Debye temperature and mean nearest-neighbour distance of crystals of space group Pm

In the table that follows, each of 20 crystals of space group Pm is listed with its Debye temperature and mean nearest-neighbour distance, as calculated in UPET with PET-OMat-S.

| crystal | elastic Debye temperature (K) | mean nearest-neighbour distance (Å) |
|---|---|---|
| AlGaSbAs | 293 | 2.5413 |
| PdPt3Si2Ge2 | 282 | 2.4742 |
| HfNiPt2Si4 | 252 | 2.4401 |
| Sc3Al3In2N8 | 527 | 1.9902 |
| Mn3PdIrMo3 | 387 | 2.5361 |
| AlGa3InSb5 | 231 | 2.7072 |
| CoPdSiGe | 386 | 2.3618 |
| Y2ScIn5N8 | 496 | 2.3276 |
| ZnHg5Se5S | 161 | 2.6136 |
| Si3Ge3Sn2 | 324 | 2.4805 |
| Si3GeSn2N8 | 515 | 1.8001 |
| Ni4Si3Ge | 436 | 2.3047 |
| Al2GaInSb4 | 236 | 2.7144 |
| Si2Ge3SnN8 | 557 | 1.8099 |
| Al8GaInP10 | 484 | 2.3874 |
| Ti2PdIrSi4 | 321 | 2.4451 |
| Ti3CoSi4 | 538 | 2.4447 |
| PdIrGe | 242 | 2.4931 |
| MgCdCo2O4 | 339 | 2.0175 |
| InCuAg4Sn2 | 150 | 2.8200 |

If we order the crystals by mean nearest-neighbour distance, the Debye temperature mostly decreases along the list, so a larger mean nearest-neighbour distance tends to come with a lower Debye temperature. One exception is Mn3PdIrMo3 compared with HfNiPt2Si4. Its mean nearest-neighbour distance of 2.5361 Å exceeds the 2.4401 Å of HfNiPt2Si4, while its Debye temperature of 387 K is higher than the 252 K of HfNiPt2Si4. A second exception appears when Ti3CoSi4 is compared with MgCdCo2O4. Ti3CoSi4 has the larger mean nearest-neighbour distance (2.4447 Å against 2.0175 Å), yet its Debye temperature of 538 K is higher than the 339 K found for MgCdCo2O4. The mean nearest-neighbour distance ranges from 1.8001 Å for Si3GeSn2N8 up to 2.8200 Å for InCuAg4Sn2.